For 7 crystals of space group C2/m that contain oxygen, the mean nearest-neighbour distance and formation energy were computed at the SevenNet-l3i5 level with SevenNet. The table gives the results. Unlike the other columns, the mean atomic mass comes from the formula and not from the calculations.

<table>
<tr><th>crystal</th><th>mean nearest-neighbour distance (Å)</th><th>mean atomic mass (u)</th><th>formation energy (eV/atom)</th></tr>
<tr><td>Lu2O3</td><td>2.145</td><td>79.59</td><td>-3.6467</td></tr>
<tr><td>La4Y2O9</td><td>2.339</td><td>58.50</td><td>-3.4443</td></tr>
<tr><td>ZrHf2TiO8</td><td>2.031</td><td>52.01</td><td>-3.3284</td></tr>
<tr><td>Ba2TaBiO6</td><td>2.193</td><td>76.06</td><td>-2.5419</td></tr>
<tr><td>Li4NbCu3O8</td><td>2.009</td><td>27.46</td><td>-1.5139</td></tr>
<tr><td>BaAu2PbO4</td><td>2.128</td><td>100.31</td><td>-1.0795</td></tr>
<tr><td>Li2O3</td><td>1.625</td><td>12.38</td><td>-0.9589</td></tr>
</table>

The table shows a tendency for the formation energy to drop as the mean nearest-neighbour distance rises. La4Y2O9 and Lu2O3 go against this tendency. La4Y2O9 has the larger mean nearest-neighbour distance (2.339 Å against 2.145 Å), yet its formation energy, -3.4443 eV/atom, is higher than that of Lu2O3, -3.6467 eV/atom. ZrHf2TiO8 and Li4NbCu3O8 have nearly the same mean nearest-neighbour distance, 2.031 Å and 2.009 Å, but clearly different formation energies, -3.3284 eV/atom and -1.5139 eV/atom. No crystal in the table exceeds the formation energy of Li2O3, and none falls below that of Lu2O3.

Whether each of these crystals can actually be made is not settled by such calculations, and some are known only on paper.